### Worked example: formation energy, mean nearest-neighbour distance and density of crystals that contain nickel

Here we look at 9 crystals that contain nickel. Their formation energy, mean nearest-neighbour distance and density were calculated with PBE, using the unnamed plane-wave code, and are collected in the table. The mean atomic mass in the table is simply derived from the formula of each crystal.

```
crystal,structure,formation energy (eV/atom),mean nearest-neighbour distance (Å),density (g/cm³),mean atomic mass (u)
FeCoNiPd,P4mm,0.009,2.4789,9.3,70.0
In2NiAg,F-43m,0.202,2.8981,8.8,99.1
GaNi2As,Pmn2_1,-0.332,2.3664,7.9,65.5
Co5NiRu,Cm,0.094,2.4883,9.5,64.9
Fe4Ni3PdPt4,P1,-0.136,2.5770,13.2,107.2
Ti3Co2NiSiGe2,Pm,-0.667,2.4232,6.7,54.8
HfTiNi2O6,R3,-2.139,1.9778,6.7,44.0
Ni6Si5Ge,Pm,-0.403,2.3520,6.5,47.1
Ga4Ni,I4/mmm,-0.162,2.4580,6.4,67.5
```

As a rule, the formation energy and the mean nearest-neighbour distance rise together here, although the rule need not hold for every pair. A case that runs against it is FeCoNiPd, whose formation energy of 0.009 eV/atom exceeds the -0.136 eV/atom of Fe4Ni3PdPt4, while its mean nearest-neighbour distance of 2.4789 Å is smaller than the value for Fe4Ni3PdPt4, 2.5770 Å. The highest formation energy in the table is that of In2NiAg, at 0.202 eV/atom. At the other end stands HfTiNi2O6, with -2.139 eV/atom.